## Distance to the site's neighbours and maximum gap near the Fermi level for a set of point defects in crystals that contain tellurium

Using PBEsol in VASP 6.6.1, we obtain the distance to the site's neighbours and maximum gap near the Fermi level of 10 point defects in crystals that contain tellurium. The table below lists the results.

```
crystal      crystal structure                                                               defect  mean distance to neighbours (Å)  max. gap near the Fermi level (eV)
MgZnTe2                   P3m1                                            P-doped, cell of 36 atoms                            2.421                                 1.3
MgCdTe2                   P3m1  I-doped, +1.6% biaxial strain in the (0001) plane, cell of 36 atoms                            3.028                                 1.2
Y2TeO2                  I4/mmm                                                               25% Pb                            2.400                                 1.1
Mg3Zn5Te8                 Pmm2                                           Ag-doped, cell of 32 atoms                            2.713                                 1.0
Sb2Te2Se                     –                                                      14.3% Br, sheet                            3.036                                 0.8
BiSb3Te2Se4                  –                                     I-doped, sheet, cell of 20 atoms                            3.193                                 0.7
Zn3Te2S                   P3m1                                                             16.7% Sb                            2.576                                 0.5
InTe                         –                                                      12.5% Pb, sheet                            2.990                                 0.5
Sc2GeTe4                     –                                    Ga-doped, sheet, cell of 28 atoms                            2.950                                 0.4
ZnCd4Te5                   R3m                                           Sb-doped, cell of 30 atoms                            2.691                                 0.4
```

The mean maximum gap near the Fermi level is 1.2 eV among the 3 crystals that contain magnesium and 0.6 eV among the others. Across the table, the maximum gap near the Fermi level gives no clear indication of the distance to the site's neighbours.